The surface energy and ionisation energy of 10 films with (110) faces that contain fluorine, calculated at the PBEsol level with Quantum ESPRESSO 7.5, are listed in the table.

```
crystal	crystal structure	film	surface energy (J/m²)	ionisation energy (eV)
CsBrF(110)	I4/mmm	12.1 Å	0.09	5.67
CsKSiF6(110)	F-43m	9.1 Å	0.14	8.00
Cs2InAgF6(110)	Fm-3m	9.6 Å	0.30	6.09
ZrNF(110)	half-Heusler	9.1 Å	1.08	4.91
CsRbNiF6(110)	F-43m	12.3 Å	0.16	7.48
Cs2NiF6(110)	Fm-3m	9.4 Å	0.16	7.41
Cs2SiF6(110)	Fm-3m	9.4 Å	0.16	7.89
SrGeF6(110)	Fm-3m	11.9 Å	0.52	8.19
LiVF4(110)	I4_1/a	3.4 Å	0.06	5.02
CsF(110)	rock salt	12.6 Å	0.26	5.22
```

- A clear connection between ionisation energy and surface energy cannot be established from these data.
- Averaged over the 7 crystals that contain caesium, the surface energy amounts to 0.18 J/m². The average over the rest of the table is 0.55 J/m².
- The highest surface energy is found for ZrNF(110) (1.08 J/m²), the lowest for LiVF4(110) (0.06 J/m²).